# Crystals of space group R-3m: heat capacity at 300 K, Grüneisen parameter, density and linear thermal expansion coefficient at 300 K

The table lists the heat capacity at 300 K, Grüneisen parameter, density and linear thermal expansion coefficient at 300 K of 7 crystals of space group R-3m. All values were calculated with PBEsol in VASP.

| crystal | isobaric heat capacity at 300 K (J/(K·mol of atoms)) | Grüneisen parameter at 300 K | density (g/cm³) | linear thermal expansion at 300 K (×10⁻⁶/K) |
|---|---|---|---|---|
| AgInTe2 | 25.87 | 2.247 | 7.616 | 19 |
| MgHf2B6 | 16.40 | 1.316 | 8.493 | 5 |
| ZrTa2B6 | 16.43 | 1.631 | 10.229 | 5 |
| K4BeP2 | 23.54 | 1.197 | 1.720 | 26 |
| ScInN2 | 20.46 | 1.925 | 6.562 | 9 |
| HfV2B6 | 15.90 | 1.526 | 7.544 | 6 |
| Lu2YB6 | 17.93 | 1.246 | 8.277 | 6 |

- ZrTa2B6 has the highest density, at 10.229 g/cm³, and K4BeP2 the lowest, at 1.720 g/cm³.
- The linear thermal expansion coefficient at 300 K tends to be smaller in crystals whose density is higher.
- The tendency does not hold for AgInTe2 and ScInN2. Although the density of AgInTe2 is higher (7.616 g/cm³ against 6.562 g/cm³), its linear thermal expansion coefficient at 300 K is larger (19 ×10⁻⁶/K against 9 ×10⁻⁶/K).